### Computed band gaps of selected crystals that contain magnesium

Listed are 6 crystals that contain magnesium together with their band gaps. The values were calculated in ABINIT 10.8.3 with RPBE. All structures used here were previously relaxed with PBE. While the other quantities are calculated, the mean atomic mass is fixed by the chemical formula.

```json
[
  {"crystal": "ScAlMgO4 (R3m)", "mean atomic mass (u)": 23, "band gap (eV)": 4.402},
  {"crystal": "MgCdC2O6 (R-3)", "mean atomic mass (u)": 26, "band gap (eV)": 3.720},
  {"crystal": "MgSiP2 (I-42d)", "mean atomic mass (u)": 29, "band gap (eV)": 1.455},
  {"crystal": "Mg2HfTiO6 (Fm-3m)", "mean atomic mass (u)": 37, "band gap (eV)": 1.337},
  {"crystal": "MgSnP2 (I-42d)", "mean atomic mass (u)": 51, "band gap (eV)": 1.298},
  {"crystal": "MgCd2Te2Se (P3m1)", "mean atomic mass (u)": 97, "band gap (eV)": 0.649}
]
```

If the entries are arranged by increasing band gap, they are at the same time arranged by decreasing mean atomic mass, with no crystal out of place. With 4.402 eV, ScAlMgO4 shows the largest band gap of the set, while MgCd2Te2Se, with 0.649 eV, shows the smallest. Whether each of these crystals can actually be synthesized is not shown by such calculations. Some are known only as hypothetical structures.